In a series of VASP calculations with PBEsol, the degree of spin polarisation near the Fermi level, formation energy and maximum atomic spin moment were determined for 10 crystals that contain cobalt, and the table summarizes the outcome.

| crystal | degree of spin polarisation (%) | formation energy (eV/atom) | max. spin moment of an atom (μB) |
|---|---|---|---|
| CoAu (R-3m) | 77.40 | 0.33 | 1.767 |
| CoCuAu2 (C2/m) | 72.22 | 0.22 | 1.711 |
| Co5Cu3 (Fmm2) | 67.42 | 0.15 | 1.608 |
| Co3Cu2 (C2/m) | 68.72 | 0.14 | 1.570 |
| CoCu5 (P4/mmm) | 49.56 | 0.07 | 1.570 |
| FeCo4 (C2/m) | 64.54 | 0.03 | 2.464 |
| Mn3Co5 (P3m1) | 6.41 | 0.00 | 1.430 |
| ZnCo2Ge (Heusler) | 21.08 | −0.20 | 0.099 |
| Al3Co4Ge (Pmmm) | 46.53 | −0.52 | 0.429 |
| AlCoO3 (cubic perovskite) | 62.09 | −0.91 | 0.681 |

A general tendency emerges from the data, in that a higher degree of spin polarisation near the Fermi level is usually found in crystals with a higher formation energy. One pair that departs from this trend is Mn3Co5 and AlCoO3. Although the formation energy of Mn3Co5 is higher (0.00 eV/atom compared with −0.91 eV/atom), its degree of spin polarisation near the Fermi level of 6.41 % is lower than the 62.09 % found for AlCoO3. Splitting the table into the 4 crystals that contain copper and the rest, we obtain mean formation energy values of 0.15 eV/atom and −0.21 eV/atom, respectively.